The following table gives the band gaps of 10 crystals of space group Cm, as calculated in VASP with r2SCAN. The crystal structures had been relaxed with PBEsol before these calculations were run. The mean atomic mass column follows from the chemical formula and does not depend on the calculations.

```
crystal      mean atomic mass (u)  band gap (eV)
ScNbAlGaSb2                  79.7           0.00
TaNb3Al8                     56.3           0.00
GaIn5SbAs5                   95.0           0.00
MgZnPb3Te5                  134.9           0.63
Ge3PbTe4                    116.9           0.68
ZrTi3SO7                     31.6           2.14
HfSn3O8                      55.2           2.59
HfTi3O8                      37.5           3.26
ScAl3N4                      22.7           4.27
CsLiMoO4                     42.8           4.38
```

The 4 crystals that contain oxygen have a mean band gap of 3.09 eV. For the others, the mean is 0.93 eV. In most cases, a larger band gap goes together with a lower mean atomic mass. Compare Ge3PbTe4 and TaNb3Al8: the band gap is larger for Ge3PbTe4 (0.68 eV as opposed to 0.00 eV), yet the mean atomic mass of Ge3PbTe4 is higher, at 116.9 u against 56.3 u. A further exception appears for MgZnPb3Te5 and ScNbAlGaSb2. Although the band gap of MgZnPb3Te5 (0.63 eV) is larger than that of ScNbAlGaSb2 (0.00 eV), the mean atomic mass of MgZnPb3Te5, 134.9 u, is higher than the 79.7 u found for ScNbAlGaSb2. Whether all of these crystals can be made is not something these calculations can tell. Some of them are known only on paper.